## Volume per atom and minimum direct gap in crystals of space group Cmcm

Below are volume per atom and minimum direct gap for 9 crystals of space group Cmcm. The values come from r2SCAN+rVV10 calculations run in VASP. Unlike the other columns, the mean atomic mass needs no calculation. The formula fixes it.

```
crystal  volume per atom (Å³)  minimum direct gap (eV)  mean atomic mass (u)
ScB2N3                   9.19                      0.7                    18
GaB2N3                   9.79                      3.1                    22
NaCl                    21.98                      5.4                    29
InB2N3                  10.19                      1.1                    30
MoO3                    12.22                      1.2                    36
Sn3SO6                  16.43                      2.8                    48
CdSe                    24.76                      0.9                    96
InBr                    31.27                      1.5                    97
TlI                     38.51                      2.4                   166
```

38.51 Å³ for TlI is the largest volume per atom listed. The smallest is 9.19 Å³, for ScB2N3. Crystals with a larger volume per atom mostly have a higher mean atomic mass as well. Against the trend, NaCl has a larger volume per atom than MoO3, 21.98 Å³ against 12.22 Å³, and a mean atomic mass that is lower, 29 u against 36 u.